### Density of states near the Fermi level, work function and net spin moment per atom of films that contain iron: calculated values

Below are calculated values of density of states near the Fermi level, work function and net spin moment per atom for 7 films that contain iron. All calculations used PBEsol in Quantum ESPRESSO 7.5. The geometries used here come from an earlier relaxation with PBE.

| crystal | crystal structure | film | DOS within 0.2 eV of the Fermi level (states/eV per atom) | work function (eV) | net moment per atom (μB) |
|---|---|---|---|---|---|
| FeCo(11-20) | WC type | 7.5 Å | 0.951 | 4.169 | 2.32 |
| AlFe2Sn(110) | – | 8 Å, Sn at the surface | 0.963 | 4.281 | 1.06 |
| FeCo2(0001) | P-3m1 | 12.3 Å | 1.258 | 5.109 | 1.99 |
| FeNi(101) | – | 10 Å, Fe at the surface | 0.907 | 5.024 | 1.70 |
| Fe3Ni5Ru2(101) | – | 10 Å, Ru at the surface | 1.089 | 5.326 | 1.22 |
| AlFe(110) | – | 8 Å, Al at the surface | 0.977 | 4.664 | 0.73 |
| Al3Fe2(0001) | – | 12 Å, Fe at the surface | 1.139 | 4.872 | 1.02 |

No clear relation between the density of states near the Fermi level and the net spin moment per atom is apparent in these data. FeCo(11-20) has the largest net spin moment per atom in the table, 2.32 μB, and AlFe(110) the smallest, 0.73 μB.